Computed mean nearest-neighbour distance and maximum zone-centre phonon frequency without LO shift for crystals that contain gold

I've put the mean nearest-neighbour distance and maximum zone-centre phonon frequency without LO shift of 10 crystals that contain gold into the table below. The figures come from optB88-vdW calculations run in SIESTA. Unlike the other values, the mean atomic mass does not depend on the calculations, only on the formula.

| crystal | structure | mean nearest-neighbour distance (Å) | max. phonon at Γ, no LO shift (cm⁻¹) | mean atomic mass (u) |
|---|---|---|---|---|
| AgAu2Pd | F-43m | 2.8230 | 170 | 152.1 |
| MnAu2 | I4/mmm | 2.7734 | 184 | 149.6 |
| Ag3Au | Cu3Au type | 2.9380 | 166 | 130.1 |
| RbKAu2 | Heusler | 3.4144 | 138 | 129.6 |
| LiMgAuSn | F-43m | 2.9091 | 328 | 86.7 |
| Al2Au | antifluorite | 2.6483 | 246 | 83.6 |
| Ag3AuCl4 | P-43m | 2.6127 | 205 | 82.8 |
| AuO2 | R-3m | 2.1468 | 432 | 76.3 |
| Li2GaAu | F-43m | 2.7058 | 409 | 70.1 |
| Li2Au3H6 | C2/m | 1.7613 | 2124 | 55.5 |

Broadly, the higher the mean atomic mass, the lower the maximum zone-centre phonon frequency without LO shift, though the rule is not strict. There are exceptions, such as AgAu2Pd compared with RbKAu2. The mean atomic mass is higher for AgAu2Pd, at 152.1 u rather than 129.6 u, and yet the maximum zone-centre phonon frequency without LO shift is higher, at 170 cm⁻¹ rather than 138 cm⁻¹. Li2Au3H6 has the highest maximum zone-centre phonon frequency without LO shift in the table, at 2124 cm⁻¹, and RbKAu2 the lowest, at 138 cm⁻¹.